Calculated values of transverse speed of sound, Young's modulus, lattice parameter a and longitudinal speed of sound across crystals of space group Pmmm that contain aluminium

What follows is a table of transverse speed of sound, Young's modulus, lattice parameter a and longitudinal speed of sound for 6 crystals of space group Pmmm that contain aluminium, computed with UPET 0.3.1 at the PET-OMAD-S level.

| crystal | transverse speed of sound (km/s) | Young's modulus (GPa) | a (Å) | longitudinal speed of sound (km/s) |
|---|---|---|---|---|
| Ta2AlCu | 2.176 | 155 | 2.8003 | 4.5 |
| AlGaCu | 2.533 | 94 | 2.8757 | 4.9 |
| Al5Cu | 2.898 | 82 | 2.7884 | 6.0 |
| TiTaAl2 | 3.056 | 174 | 2.7971 | 5.5 |
| Ta3Al5 | 3.120 | 214 | 3.7926 | 5.4 |
| Sc4AlInN6 | 5.087 | 326 | 3.1319 | 8.6 |

The lattice parameter a is largest for Ta3Al5, with 3.7926 Å, and smallest for Al5Cu, with 2.7884 Å. The Young's moduli and lattice parameters a in the table broadly rise together, so that a crystal with a higher Young's modulus usually also has a larger lattice parameter a. One departure from this trend is TiTaAl2: its Young's modulus of 174 GPa is higher than that of AlGaCu (94 GPa), yet its lattice parameter a, 2.7971 Å, is smaller than the 2.8757 Å of AlGaCu.